Reading a table of films with (100) faces: band gap, electron affinity and surface energy

For this exercise we take 8 films with (100) faces and tabulate their band gap, electron affinity and surface energy. Every value was calculated with PBE, using GPAW.

| crystal | crystal structure | film | band gap (eV) | electron affinity (eV) | surface energy (J/m²) |
|---|---|---|---|---|---|
| TiO2(100) | P4_2/mnm | 7.0 Å | 2.083 | 5.675 | 0.7 |
| Ge5C(100) | Imm2 | 3.8 Å | 0.741 | 4.037 | 0.6 |
| KClO3(100) | Pnma | 13.8 Å | 5.337 | 1.172 | 0.1 |
| CsPbBr3(100) | I4/mcm | 16.6 Å | 2.216 | 3.655 | 0.1 |
| ZrHfO4(100) | Cmmm | 6.9 Å | 3.937 | 3.378 | 0.7 |
| ZnCd2S3(100) | I-4m2 | 4.1 Å | 2.151 | 3.789 | 0.3 |
| Tl2Ag2AsCl(100) | Pmn2_1 | 9.2 Å | 0.534 | 3.742 | 0.2 |
| CoSbS(100) | Pmn2_1 | 3.6 Å | 0.244 | 4.547 | 0.7 |

Looking down the band gap column, the values run from 0.244 eV for CoSbS(100) up to 5.337 eV for KClO3(100). The electron affinity and the band gap broadly move in opposite directions: the crystals with a larger electron affinity are, for the most part, those with a smaller band gap. Compare TiO2(100) with Tl2Ag2AsCl(100): TiO2(100) has the larger electron affinity, 5.675 eV as against 3.742 eV, and yet its band gap (2.083 eV) is larger than that of Tl2Ag2AsCl(100) (0.534 eV). Splitting the table, the mean band gap is 3.786 eV for the 3 crystals that contain oxygen and 1.177 eV for the remaining ones.